Table of films with (110) faces that contain platinum with their computed net spin moment per atom, density of states near the Fermi level and surface energy

The table below lists 8 films with (110) faces that contain platinum with their net spin moment per atom, density of states near the Fermi level and surface energy. All of these values come from PBEsol calculations run in the unnamed plane-wave code.

```json
[
  {"crystal": "CoNiPtRu(110)", "crystal structure": "P4mm", "film": "7.4 Å", "net moment per atom (μB)": 0.3, "DOS within 0.2 eV of the Fermi level (states/eV per atom)": 1.5, "surface energy (J/m²)": 2.8},
  {"crystal": "Fe5Ni4Pt(110)", "crystal structure": "P4/mmm", "film": "3.6 Å", "net moment per atom (μB)": 1.8, "DOS within 0.2 eV of the Fermi level (states/eV per atom)": 1.1, "surface energy (J/m²)": 2.6},
  {"crystal": "Fe4CoPt5(110)", "crystal structure": "P4/mmm", "film": "5.7 Å", "net moment per atom (μB)": 1.6, "DOS within 0.2 eV of the Fermi level (states/eV per atom)": 1.1, "surface energy (J/m²)": 2.6},
  {"crystal": "MnFeNiPt(110)", "crystal structure": "P4mm", "film": "11.4 Å", "net moment per atom (μB)": 1.9, "DOS within 0.2 eV of the Fermi level (states/eV per atom)": 0.8, "surface energy (J/m²)": 2.3},
  {"crystal": "Al5Co4Pt(110)", "crystal structure": "P4/mmm", "film": "5.9 Å", "net moment per atom (μB)": 0.2, "DOS within 0.2 eV of the Fermi level (states/eV per atom)": 0.8, "surface energy (J/m²)": 2.3},
  {"crystal": "FeCo2Pt(110)", "crystal structure": "Pmmm", "film": "8.4 Å", "net moment per atom (μB)": 1.6, "DOS within 0.2 eV of the Fermi level (states/eV per atom)": 1.0, "surface energy (J/m²)": 2.2},
  {"crystal": "MnCoNiPt(110)", "crystal structure": "Pmm2", "film": "8.5 Å", "net moment per atom (μB)": 1.6, "DOS within 0.2 eV of the Fermi level (states/eV per atom)": 1.1, "surface energy (J/m²)": 2.1},
  {"crystal": "CoCuPt2(110)", "crystal structure": "Pmmm", "film": "6.5 Å", "net moment per atom (μB)": 0.7, "DOS within 0.2 eV of the Fermi level (states/eV per atom)": 1.1, "surface energy (J/m²)": 2.0}
]
```

The net spin moment per atom spans from 0.2 μB for Al5Co4Pt(110) up to 1.9 μB for MnFeNiPt(110). Sorting by density of states near the Fermi level tells you little about the net spin moment per atom. The two don't follow each other in any obvious way in this set. For the 4 crystals that contain iron, the net spin moment per atom averages 1.7 μB, compared with 0.7 μB for the remaining ones.